Survey of volume per atom, effective electron mass and minimum direct gap across crystals of space group Fm-3m that contain oxygen

We consider 10 crystals of space group Fm-3m that contain oxygen. Their volume per atom, effective electron mass and minimum direct gap were computed in VASP 6.6.1 at the r2SCAN level and are listed below.

```
crystal    volume per atom (Å³)  electron mass (mₑ)  minimum direct gap (eV)
Li2NbBiO6                  12.9                0.27                      1.5
Sr2CaMoO6                  14.1                0.90                      2.5
Sr2GaSbO6                  12.3                0.22                      1.8
Sr3WO6                     15.5                0.81                      3.3
Ba2VInO6                   13.4                2.24                      2.1
Ba2TaAsO6                  14.3                0.69                      2.6
KScTi2O6                   11.4                0.63                      1.5
Sr6ZrO8                    17.5                0.53                      4.3
Sr2AlBiO6                  12.6                0.21                      0.7
ScTaGe2O6                  12.9                0.30                      2.0
```

Crystals with a larger volume per atom tend to have a larger minimum direct gap as well. The rule is not strict. Li2NbBiO6 is an exception. Its volume per atom is larger than that of Sr2GaSbO6 (12.9 Å³ against 12.3 Å³). Yet its minimum direct gap, 1.5 eV, is smaller than that of Sr2GaSbO6, 1.8 eV. At the top of the range lies Sr6ZrO8, with a volume per atom of 17.5 Å³. At the bottom lies KScTi2O6, with 11.4 Å³.